This table collects shear modulus, band gap and elastic constant C11 for 10 crystals that contain gallium, all obtained from SG4 calculations in VASP 6.6.1.

```
crystal,shear modulus (GPa),band gap (eV),C11 (GPa)
Ga3InSb4 (P-43m),24.79,0.000,72.92
Al4GaAs3N2 (I-4m2),49.36,0.972,182.16
Ga3CuP2Se2 (P-4m2),38.09,0.504,137.91
Ga2TeS2 (I4_1md),19.77,2.008,56.99
Ga2TeSe2 (I4_1md),16.13,1.585,51.61
MgGa2O4 (spinel),77.17,3.269,235.27
Ga2In5Sb7 (R3m),20.58,0.000,75.14
Sc2ZnGa (P4/mmm),48.84,0.000,175.57
Sc2GaAg (P4/mmm),39.64,0.000,162.40
GaHgSbSe (R3m),22.36,0.000,81.98
```

No clear relation between the band gap and the shear modulus is apparent in these data. Mean band gap: 0.000 eV for the 3 crystals that contain antimony, 1.191 eV for the rest.